### Log entry: band gaps of crystals of space group I4/mmm that contain nitrogen

Calculated values, PBE in CP2K: band gaps for 8 crystals of space group I4/mmm that contain nitrogen, one row per crystal. I used structures relaxed beforehand with PBEsol. Mean atomic masses follow from the formulas alone.

```
crystal   mean atomic mass (u)  band gap (eV)
ZnPb2N2                  101.6            0.0
YSc2N3                    36.8            0.0
Sc4InN5                   36.5            0.2
Sc3Ga2N5                  34.4            0.2
Ba2ZnN2                   73.6            0.4
Mg2ZnN2                   28.4            0.4
Ca2ZnN2                   34.7            0.7
Sr2ZnN2                   53.7            0.8
```

I find no clear relation between the band gap and the mean atomic mass in this table.